We calculate the Young's modulus, effective electron mass and lattice parameter c of 6 crystals of space group R3 with r2SCAN+D3(BJ), using the unnamed code, and collect the results in the table below. The mean atomic mass does not come from the calculations. It follows from the formula.

```
crystal     Young's modulus (GPa)  electron mass (mₑ)   c (Å)  mean atomic mass (u)
Cd2AsPSe6                      40                0.22  20.328                  80.5
ScGaIn2O6                     207                0.31  14.186                  44.0
Sc3GaIn2N6                    142                0.21  15.950                  43.2
Na2TaNbO6                     119                2.78  15.407                  41.6
Sc3Ga2InN6                    155                0.22  15.777                  39.4
Mg2HfSiO6                     260                0.77  13.405                  35.1
```

- The Young's modulus spans from 40 GPa for Cd2AsPSe6 to 260 GPa for Mg2HfSiO6.
- Sorting by Young's modulus, we find that the lattice parameter c mostly falls as the Young's modulus rises.
- A case that does not fit is the comparison of Sc3GaIn2N6 (Young's modulus 142 GPa, lattice parameter c 15.950 Å) with Na2TaNbO6 (Young's modulus 119 GPa, lattice parameter c 15.407 Å), where the higher Young's modulus is accompanied by a larger lattice parameter c.
- The 3 crystals that contain oxygen have a mean Young's modulus of 195 GPa, and the others have one of 112 GPa.